# Computed formation energy and band gap of crystals that contain zinc

We calculated formation energy and band gap for 12 crystals that contain zinc. The method was HSE06 and the program was the unnamed code. The results are collected in the table below. The mean atomic mass follows from the formula alone. No calculation of the crystal is needed for it.

| crystal | structure | formation energy (eV/atom) | mean atomic mass (u) | band gap (eV) |
|---|---|---|---|---|
| ZnBeTeSe | I-4m2 | -0.666 | 70 | 2.46 |
| Mg2ZnCdO4 | P3m1 | -1.963 | 36 | 2.28 |
| ZnSiP2 | I-42d | -0.390 | 39 | 2.00 |
| Zn2CdO3 | Cmc2_1 | -1.369 | 49 | 1.87 |
| ZnSnP2 | I-42d | -0.264 | 62 | 1.68 |
| ZnCd2O3 | Cmc2_1 | -1.197 | 56 | 1.42 |
| ZnCd5O6 | P31m | -1.106 | 60 | 1.24 |
| Ba3ZnP2O | P4/mmm | -1.333 | 79 | 1.21 |
| ZnSnSbP | Cc | -0.167 | 84 | 0.88 |
| Zn2Sn2Sb3P | C2 | -0.137 | 96 | 0.58 |
| ZnSnSb2 | I-42d | -0.125 | 107 | 0.50 |
| Zn2Ge3 | C2/m | 0.284 | 70 | 0.00 |

The mean atomic mass and the band gap tend to move in opposite directions. A crystal with a higher mean atomic mass usually has a smaller band gap. ZnBeTeSe and ZnCd2O3 go against this tendency. ZnBeTeSe has the higher mean atomic mass of the two (70 u and 56 u), but its band gap of 2.46 eV is larger than that of ZnCd2O3, which is 1.42 eV. Averaged over the 3 crystals that contain antimony, the band gap is 0.65 eV. Averaged over all other crystals, it is 1.57 eV.